The table below lists the volume per atom, minimum optical phonon frequency and formation energy of 16 crystals that contain cadmium, as calculated with r2SCAN in the unnamed code.

| crystal | volume per atom (Å³) | min. optical phonon at Γ (cm⁻¹) | formation energy (eV/atom) |
|---|---|---|---|
| CdSiBi2 (I-42d) | 33.640 | 17 | 0.20 |
| ZnCd3HgSe5 (Cm) | 27.639 | 22 | -0.67 |
| Cd4TeSe2S (P3m1) | 29.465 | 24 | -0.70 |
| ZnCdO2 (P3m1) | 13.912 | 25 | -1.35 |
| Cd3Te2S (P3m1) | 31.775 | 26 | -0.61 |
| Cd2HgSeS2 (Cm) | 26.704 | 29 | -0.61 |
| MgCdPb2Sb4 (I-4) | 36.537 | 32 | -0.07 |
| MgCdTe2 (P3m1) | 34.543 | 35 | -0.81 |
| KCd4P3 (R-3m) | 24.537 | 41 | -0.30 |
| MgCdSe2 (I-42d) | 27.507 | 54 | -1.11 |
| GaInCdO4 (R3m) | 12.727 | 66 | -1.72 |
| AlInCdO4 (R3m) | 12.222 | 71 | -2.12 |
| ZnCdPt2 (P4/mmm) | 15.550 | 73 | -0.52 |
| In2CdSiO6 (R-3) | 11.358 | 101 | -1.93 |
| Cd2SiO4 (I4/mmm) | 10.434 | 102 | -1.82 |
| CdF2 (fluorite) | 13.038 | 224 | -2.49 |

Among the crystals listed, CdF2 has the highest minimum optical phonon frequency, at 224 cm⁻¹, and CdSiBi2 the lowest, at 17 cm⁻¹. The volume per atom and the minimum optical phonon frequency tend to move in opposite directions: where the volume per atom is larger, the minimum optical phonon frequency is mostly lower. The tendency does not hold for MgCdPb2Sb4 and ZnCd3HgSe5. With a volume per atom of 36.537 Å³, MgCdPb2Sb4 exceeds ZnCd3HgSe5 (27.639 Å³) in this respect, but its minimum optical phonon frequency of 32 cm⁻¹ is higher than that of ZnCd3HgSe5, which is 22 cm⁻¹.

These results do not indicate whether every crystal listed can be prepared. Some of them have not been made and exist only in calculations.